We calculated the degree of spin polarisation near the Fermi level, density of states near the Fermi level and net spin moment per atom of 7 crystals of space group P2/m with optB88-vdW, using SIESTA, and collected the results in this table. Before these calculations, all structures had been relaxed with PBEsol. The mean atomic mass is taken from the formula rather than from the calculations.

| crystal | mean atomic mass (u) | degree of spin polarisation (%) | DOS within 0.2 eV of the Fermi level (states/eV per atom) | net moment per atom (μB) |
|---|---|---|---|---|
| CoPd2Pt | 117 | 58 | 1.36 | 0.700 |
| FeCoPd2 | 82 | 72 | 0.93 | 1.326 |
| CoNiPd2 | 83 | 78 | 1.35 | 0.790 |
| FeNi2 | 58 | 64 | 0.89 | 1.285 |
| CrNiPd2O4 | 48 | 59 | 0.56 | 0.481 |
| CoNiPd2O4 | 49 | 47 | 0.53 | 0.102 |
| MnNiPd2O4 | 49 | 18 | 0.46 | 0.522 |

At 1.326 μB, the net spin moment per atom of FeCoPd2 is the largest net spin moment per atom here. The smallest net spin moment per atom is that of CoNiPd2O4, at 0.102 μB. The degree of spin polarisation near the Fermi level and the net spin moment per atom mostly move together, so a higher degree of spin polarisation near the Fermi level usually means a larger net spin moment per atom.

Not every pair fits. The degree of spin polarisation near the Fermi level of CoNiPd2 is higher than that of FeCoPd2 (78 % against 72 %), and still the net spin moment per atom of CoNiPd2 is smaller (0.790 μB against 1.326 μB). The 3 crystals that contain oxygen have a mean net spin moment per atom of 0.368 μB, the others one of 1.025 μB.

Calculations like these don't show whether all of these crystals can actually be made, and some of them exist only on paper.